Sheets that contain selenium, mean nearest-neighbour distance and density of states near the Fermi level

I ran rev-vdW-DF2 calculations in VASP 6.6.1 on 12 sheets that contain selenium to get their mean nearest-neighbour distance and density of states near the Fermi level. The table gives the results.

<table>
<tr><th>crystal</th><th>form</th><th>mean nearest-neighbour distance (Å)</th><th>DOS within 0.2 eV of the Fermi level (states/eV per atom)</th></tr>
<tr><td>NbTeSe</td><td>4 layers</td><td>2.67</td><td>1.028</td></tr>
<tr><td>TiSeS</td><td>2 layers</td><td>2.46</td><td>0.231</td></tr>
<tr><td>Hf3Te2Se3S</td><td>2 layers</td><td>2.67</td><td>0.172</td></tr>
<tr><td>Ga2GeSe4</td><td>single layer</td><td>2.57</td><td>0.213</td></tr>
<tr><td>GeSe2</td><td>4 layers</td><td>2.59</td><td>0.302</td></tr>
<tr><td>AlAgSb2Se5</td><td>single layer</td><td>2.72</td><td>0.231</td></tr>
<tr><td>TaSeS</td><td>4 layers</td><td>2.52</td><td>0.794</td></tr>
<tr><td>BaSnTeSe2</td><td>single layer</td><td>2.97</td><td>1.211</td></tr>
<tr><td>AlCuSe2</td><td>single layer</td><td>2.50</td><td>0.199</td></tr>
<tr><td>TaSnSe2S2</td><td>single layer</td><td>2.53</td><td>0.393</td></tr>
<tr><td>TiSe2</td><td>parallel, Se over a deeper Se</td><td>2.55</td><td>0.309</td></tr>
<tr><td>CrTeSe</td><td>2 layers</td><td>2.54</td><td>0.547</td></tr>
</table>

I see no clear relation between the density of states near the Fermi level and the mean nearest-neighbour distance in this table.